Calculations with EAM, run in LAMMPS, provide the surface energy and mean nearest-neighbour distance of the 14 films with (11-20) faces that contain nickel listed below.

```
crystal,crystal structure,film,surface energy (J/m²),mean nearest-neighbour distance (Å)
AlCoNi(11-20),P3m1,5.2 Å,2.762,2.451
Ni(11-20),hcp,6.1 Å,2.029,2.452
FeCoNi(11-20),P3m1,4.9 Å,2.027,2.455
FeNiCu(11-20),P3m1,5.0 Å,1.810,2.461
Al3Ni2(11-20),P-3m1,4.0 Å,1.595,2.461
CoNiCu(11-20),P3m1,4.9 Å,1.999,2.466
Co2Ni3Cu2(11-20),R3m,5.0 Å,2.009,2.466
FeCo2Ni4(11-20),R-3m,6.1 Å,2.075,2.466
CoNiPd(11-20),P3m1,7.8 Å,1.857,2.485
Ni2Pd(11-20),P-3m1,5.2 Å,1.790,2.487
AlNiCu(11-20),P3m1,6.7 Å,1.527,2.521
NiPd(11-20),R-3m,4.0 Å,1.833,2.529
Al3Ni(11-20),R-3m,8.4 Å,1.283,2.541
Al6Ni(11-20),R-3m,4.2 Å,1.218,2.682
```

A higher surface energy is usually accompanied by a smaller mean nearest-neighbour distance in this table. Not every crystal fits. CoNiPd(11-20) has a higher surface energy than Al3Ni2(11-20) (1.857 J/m² against 1.595 J/m²), but a larger mean nearest-neighbour distance (2.485 Å against 2.461 Å). Of all the entries, AlCoNi(11-20) shows the highest surface energy (2.762 J/m²) and Al6Ni(11-20) the lowest (1.218 J/m²).